**Point defects in crystals that contain oxygen, maximum atomic spin moment and gap between filled and empty levels**

Calculated values of the maximum atomic spin moment and gap between filled and empty levels follow for 11 point defects in crystals that contain oxygen. The method is HSE06@PBE, and the program is GPAW. The geometries come from an earlier relaxation with PBEsol.

```
crystal	crystal structure	defect	max. spin moment of an atom (μB)	gap between filled and empty levels (eV)
SiO2	P3_121	Si vacancy, cell of 26 atoms	0.609	0.8
RbAuO	I4/mmm	25% F	0.169	1.1
Mg4ZnO5	C2/m	As-doped, cell of 30 atoms	0.266	1.1
Ga2In2GeO8	Cm	Hg-doped, cell of 26 atoms	0.203	1.4
Al2SiO5	Pnma	Sn-doped, cell of 32 atoms	0.224	1.4
Hf2N2O	C2/m	Hf vacancy (next to 4 N and 3 O), cell of 29 atoms	0.254	1.4
SnSiO4	I-4	12.5% F	0.271	1.4
La5LuO9	Cm	5.56% N	0.251	1.9
ZrO2	Pnma	6.25% N	0.261	2.4
CsBe2BO3F2	R32	Cs interstitial, cell of 37 atoms	0.109	2.5
SiGeO4	Pc	Si vacancy, cell of 23 atoms	0.591	2.6
```

In this table, the gap between filled and empty levels and the maximum atomic spin moment show no clear relation.